The table below lists the mean nearest-neighbour distance and minimum direct gap of 10 crystals with the fluorite structure, as they were calculated with PBE+D3(BJ) in Quantum ESPRESSO.

\begin{tabular}{lrr}
\hline
crystal & mean nearest-neighbour distance (Å) & minimum direct gap (eV) \\
\hline
HgF2 & 2.43 & 0.828 \\
BeCl2 & 2.57 & 2.031 \\
CdCl2 & 2.82 & 2.450 \\
CdF2 & 2.36 & 3.454 \\
CaCl2 & 2.88 & 4.836 \\
SrCl2 & 3.01 & 5.507 \\
BaCl2 & 3.15 & 5.653 \\
BaF2 & 2.70 & 6.815 \\
SrF2 & 2.52 & 7.047 \\
CaF2 & 2.37 & 7.530 \\
\hline
\end{tabular}

The values of the minimum direct gap were scattered without a clear pattern when set against the mean nearest-neighbour distance. For CdF2 and CaF2, the mean nearest-neighbour distance was almost the same (2.36 Å and 2.37 Å), while the minimum direct gap was not (3.454 eV and 7.530 eV). The series CaF2 2.37 Å, SrF2 2.52 Å, BaF2 2.70 Å showed a steady rise of the mean nearest-neighbour distance as one element was replaced by the next one down its group.